This table holds the electronic permittivity, maximum zone-centre phonon frequency without LO shift, effective hole mass and birefringence that I calculated for 10 crystals of space group I4mm that contain oxygen. The calculations were done with PBEsol in VASP. Some of these crystals exist only on paper, and calculations like these do not show whether they can all be made.

```
crystal    electronic relative permittivity  max. phonon at Γ, no LO shift (cm⁻¹)  hole mass (mₑ)  birefringence, extraordinary less ordinary index
SrLaInO4                                4.5                                 703.9            0.71                                              0.08
SrLaGaO4                                4.5                                 648.6            2.25                                              0.05
BaLaAlO4                                4.6                                 597.3            1.20                                              0.03
CaLaAlO4                                4.3                                 730.0            1.40                                              0.03
TiSnPb2O6                               6.8                                 779.8            0.61                                             -0.04
BaCaTiO4                                5.2                                 608.9            1.33                                             -0.05
ZrTiPb2O6                               6.9                                 800.8            0.50                                             -0.06
ZrHfPb2O6                               6.2                                 814.9            0.56                                             -0.07
LaAlPbO4                                6.0                                 642.6            0.63                                             -0.09
BaTiPbO4                                6.6                                 520.8            0.74                                             -0.14
```

I find the largest effective hole mass for SrLaGaO4 (2.25 mₑ) and the smallest for ZrTiPb2O6 (0.50 mₑ). As a rule, the effective hole mass is smaller where the electronic permittivity is higher, though not in every case. This does not hold for BaCaTiO4 and SrLaInO4. Although BaCaTiO4 has the higher electronic permittivity (5.2 against 4.5), its effective hole mass of 1.33 mₑ is larger than that of SrLaInO4, 0.71 mₑ. The 5 crystals that contain lead have a mean effective hole mass of 0.61 mₑ. The others have a mean of 1.38 mₑ.